Below are Debye temperature, lattice parameter a, shear modulus and elastic constant C11 for 11 crystals with the rock-salt structure. All numbers come from our own PET-MAD-S 1.6 calculations in UPET.

| crystal | elastic Debye temperature (K) | a (Å) | shear modulus (GPa) | C11 (GPa) |
|---|---|---|---|---|
| GeTe | 268.4 | 5.97 | 37 | 147.1 |
| YAs | 349.6 | 5.82 | 53 | 180.3 |
| GeSn | 227.3 | 5.76 | 26 | 126.0 |
| SnAs | 266.7 | 5.76 | 36 | 138.9 |
| GaSb | 212.2 | 5.74 | 22 | 135.2 |
| BaO | 312.6 | 5.54 | 41 | 130.8 |
| GaS | 355.0 | 5.20 | 37 | 128.8 |
| ScN | 918.0 | 4.48 | 172 | 425.9 |
| WC | 432.6 | 4.36 | 125 | 726.1 |
| TiN | 831.1 | 4.24 | 153 | 550.1 |
| MgO | 961.2 | 4.20 | 137 | 310.5 |

Among these crystals, ScN shows the highest shear modulus (172 GPa), while GaSb shows the lowest (22 GPa). The Debye temperature and the shear modulus tend to rise together here: a higher Debye temperature usually comes with a higher shear modulus. Not every pair follows the pattern. For GaS and BaO, the Debye temperatures are 355.0 K and 312.6 K, so GaS has the higher Debye temperature, yet the shear moduli are 37 GPa and 41 GPa, and the shear modulus of GaS is the lower one.